Using LAMMPS with rigid-ion Morse, the Debye temperature, bulk modulus and Young's modulus were calculated for 13 crystals that contain strontium, and the results are collected in the table below.

```
crystal	structure	elastic Debye temperature (K)	bulk modulus (GPa)	Young's modulus (GPa)
SrCaSn2O6	Fm-3m	562.01	157.1	234.31
SrSnO3	cubic perovskite	534.86	155.2	232.44
Sr2ZrTiO6	P4/mcc	599.49	162.1	238.12
Ba3SrZr4O12	Im-3m	559.40	180.4	258.19
Sr2MnO3	C2/c	297.81	63.0	64.60
BaSrZrTiO6	F-43m	556.84	171.1	231.15
BaSrO2	P-6m2	292.07	63.3	79.84
Ba3SrCa2O6	P-62m	319.48	71.4	86.28
Ba2Sr2CaO5	Cm	337.16	70.7	95.60
BaSr2Zr3O9	P4/mmm	579.15	181.1	256.38
Ba2SrZr2SnO9	Cmmm	541.09	170.9	247.48
Ba4SrZr5O15	Cmmm	559.00	180.5	259.91
BaSr5O6	P-62m	329.85	68.9	90.22
```

- Looking at the Debye temperature, the two ends of the range are Sr2ZrTiO6 with 599.49 K and BaSrO2 with 292.07 K.
- The Young's modulus and the Debye temperature seem to follow each other: in most cases, a crystal with a higher Young's modulus also has a higher Debye temperature.
- Ba4SrZr5O15 departs from this tendency: its Young's modulus is higher than that of Sr2ZrTiO6 (259.91 GPa against 238.12 GPa), yet its Debye temperature is lower (559.00 K against 599.49 K).
- Another case that does not fit is the comparison of Ba2SrZr2SnO9 with SrCaSn2O6. Here Ba2SrZr2SnO9 reaches a higher Young's modulus of 247.48 GPa, compared with 234.31 GPa for SrCaSn2O6, and yet its Debye temperature of 541.09 K is lower than the 562.01 K of SrCaSn2O6.
- Taking only the 6 crystals that contain zirconium, the mean Debye temperature comes out as 565.83 K, compared with 381.89 K for the remaining ones.